We calculated the Poisson's ratio and elastic constant C33 of 9 crystals of space group P6_3/mmc with PBEsol, using the unnamed plane-wave code, and collect the values below.

| crystal | Poisson's ratio | C33 (GPa) |
|---|---|---|
| BaAgAs | 0.24 | 67 |
| SrRhAs | 0.33 | 88 |
| ScInS2 | 0.25 | 118 |
| In3Co | 0.45 | 146 |
| Al2Re | 0.34 | 209 |
| Hf2GaC | 0.21 | 267 |
| LuAuO2 | 0.39 | 324 |
| LuTaN2 | 0.22 | 547 |
| AlCuO2 | 0.30 | 579 |

In3Co reaches the highest Poisson's ratio in the table (0.45), while Hf2GaC has the lowest (0.21). In these data, the Poisson's ratio does not follow the elastic constant C33 in any clear way.